### Results for sheets that contain phosphorus: minimum direct gap and ionisation energy

Each of the 6 sheets that contain phosphorus in the table has been treated with r2SCAN in VASP 6.6.1, and the minimum direct gap and ionisation energy given there are the results of these calculations. For the structures themselves, a prior relaxation with PBEsol was used.

```
crystal   minimum direct gap (eV)  ionisation energy (eV)
SbP                         0.500                     4.1
AsP                         0.925                     4.7
Sb2PICl2                    1.301                     5.2
Bi2PICl2                    1.595                     5.2
P2Se3                       2.285                     5.6
CdSnP2S6                    2.422                     5.7
```

No crystal in the table exceeds CdSnP2S6 in minimum direct gap (2.422 eV), and none falls below SbP (0.500 eV). A higher ionisation energy generally goes along with a larger minimum direct gap in this table.